Density of states near the Fermi level and maximum atomic spin moment for a set of crystals of space group R-3m

We calculated the density of states near the Fermi level and maximum atomic spin moment of 9 crystals of space group R-3m with AM05 in VASP, and the table summarizes the results. Structural relaxation was done beforehand with PBEsol.

\begin{tabular}{lrr}
\hline
crystal & DOS within 0.2 eV of the Fermi level (states/eV per atom) & max. spin moment of an atom (μB) \\
\hline
FeCo & 1.3 & 2.3 \\
Co3Ge2S2 & 0.7 & 0.0 \\
MnFe3 & 1.2 & 2.1 \\
NaTiSe2 & 0.6 & 0.3 \\
Fe3Ni4Pt & 1.0 & 2.6 \\
Fe2SbBr & 1.5 & 2.5 \\
Ti2VMn4W & 0.6 & 0.0 \\
Fe2AsBr & 1.4 & 2.0 \\
Hf2VMn4W & 0.7 & 0.0 \\
\hline
\end{tabular}

The 5 crystals that contain iron have a mean density of states near the Fermi level of 1.3 states/eV per atom, compared with 0.6 states/eV per atom for the others. The maximum atomic spin moment and the density of states near the Fermi level tend to go together in this table: a larger maximum atomic spin moment usually comes with a higher density of states near the Fermi level. Fe3Ni4Pt and Fe2AsBr go against this trend. Fe3Ni4Pt has the larger maximum atomic spin moment of the two (2.6 μB against 2.0 μB), yet its density of states near the Fermi level (1.0 states/eV per atom) is lower than that of Fe2AsBr (1.4 states/eV per atom).